**Crystals of space group C2 that contain iodine compared by lattice parameter a and effective hole mass**

We use VASP to calculate, with PBE, the lattice parameter a and effective hole mass of 6 crystals of space group C2 that contain iodine. The table collects the results.

\begin{tabular}{lrr}
\hline
crystal & a (Å) & hole mass (mₑ) \\
\hline
ZnAl2P2I2 & 8.0213 & 0.7 \\
CsGeI2Br & 8.8002 & 0.4 \\
Cd4P6ICl & 8.2559 & 0.5 \\
Ag6TeSI2 & 7.1444 & 0.8 \\
Zn2GeP2I2 & 7.8714 & 0.7 \\
Cd4Sb6ICl & 8.8643 & 0.6 \\
\hline
\end{tabular}

Crystals with a larger effective hole mass mostly have a smaller lattice parameter a. Cd4Sb6ICl and CsGeI2Br break the tendency. The effective hole mass is larger for Cd4Sb6ICl (0.6 mₑ, against 0.4 mₑ), while the lattice parameter a is larger for Cd4Sb6ICl (8.8643 Å, against 8.8002 Å). Cd4Sb6ICl has the largest lattice parameter a in the table, 8.8643 Å, and Ag6TeSI2 has the smallest lattice parameter a, 7.1444 Å.